The following table summarises change in volume per atom and distance to the site's neighbours for 13 point defects in crystals that contain titanium. The values were computed in tblite at the GFN1-xTB level.

| crystal | crystal structure | defect | change in volume (%) | mean distance to neighbours (Å) |
|---|---|---|---|---|
| TiO | Pm-3m | N-doped, cell of 24 atoms | 0.04 | 1.9755 |
| Ti4CN3 | Pm-3m | 25% Nb | −6.83 | 2.0586 |
| TiO2 | P4_2/mnm | F-doped, −1.2% biaxial strain in the (001) plane, cell of 24 atoms | 0.73 | 2.0987 |
| HfTi5N6 | C2/m | C-doped, cell of 24 atoms | 1.28 | 2.1310 |
| HfTi4N5 | I4/m | 16.7% Zr | −0.03 | 2.1437 |
| Ti5C2N3 | R-3m | 16.7% B | 0.75 | 2.1541 |
| TiVCN | R3m | Hf-doped, cell of 28 atoms | 1.18 | 2.1929 |
| Ti6C5N | P-3m1 | 4.17% Hf | 0.87 | 2.2440 |
| Ti2CN | Pmmn | 12.5% Pb | 2.88 | 2.2594 |
| Ti4C3N | R-3m | P-doped, cell of 32 atoms | 4.04 | 2.3236 |
| TiC | rock salt | Cl-doped, cell of 54 atoms | 1.83 | 2.3256 |
| Ti2C | Fd-3m | 6.25% S | 1.72 | 2.3408 |
| Ti | Cmmm | 4.17% Hf, +3% biaxial strain in the (10-10) plane | 0.87 | 3.0866 |

The change in volume per atom is largest for P-doped Ti4C3N, with 4.04 %, and smallest for Ti4CN3 with 25% Nb, with −6.83 %. The change in volume per atom and the distance to the site's neighbours tend to rise together, with a larger change in volume per atom usually accompanied by a larger distance to the site's neighbours.

One departure from this is found for Ti2CN with 12.5% Pb compared with Ti with 4.17% Hf. The change in volume per atom is larger for Ti2CN with 12.5% Pb (2.88 % against 0.87 %), but the distance to the site's neighbours is smaller (2.2594 Å against 3.0866 Å). Another exception is given by C-doped HfTi5N6 and Ti6C5N with 4.17% Hf. Although C-doped HfTi5N6 has a larger change in volume per atom than Ti6C5N with 4.17% Hf, 1.28 % versus 0.87 %, a distance to the site's neighbours of 2.1310 Å is computed for it, which is smaller than the 2.2440 Å of Ti6C5N with 4.17% Hf.